On the outward shift of the neighbours and gap between filled and empty levels of germanium vacancies in crystals that contain oxygen

The outward shift of the neighbours and gap between filled and empty levels of 11 germanium vacancies in crystals that contain oxygen were calculated with PBEsol by means of the unnamed code. The values are reported in the table below.

| crystal | crystal structure | defect | mean outward shift of neighbours (Å) | gap between filled and empty levels (eV) |
|---|---|---|---|---|
| Mg2HfGeO6 | R3 | Ge vacancy, cell of 39 atoms | 0.27 | 0.000 |
| Ti3GeO8 | C2/m | Ge vacancy, cell of 47 atoms | 0.19 | 0.000 |
| GeSnO4 | P2/c | Ge vacancy, cell of 23 atoms | 0.13 | 0.000 |
| ScNbGe2O8 | I-4 | Ge vacancy (site 1 of 2), cell of 23 atoms | 0.10 | 0.051 |
| TiGeO4 | Cmmm | Ge vacancy, cell of 23 atoms | 0.20 | 0.106 |
| MgCoGeO4 | Imma | Ge vacancy, cell of 27 atoms | 0.28 | 0.130 |
| ZrHfGe2O8 | I-4 | Ge vacancy (site 1 of 2), cell of 23 atoms | 0.18 | 0.209 |
| GeO2 | P3_221 | Ge vacancy, cell of 26 atoms | −0.21 | 0.344 |
| YNbGe2O8 | I-4 | Ge vacancy (site 1 of 2), cell of 23 atoms | 0.11 | 0.442 |
| Sr3GeO5 | P-43m | Ge vacancy, cell of 35 atoms | 0.40 | 0.661 |
| SiGe3O8 | C2 | Ge vacancy (site 2 of 2), cell of 23 atoms | −0.39 | 1.183 |

When the entries are compared, no systematic connection is found between the outward shift of the neighbours and the gap between filled and empty levels.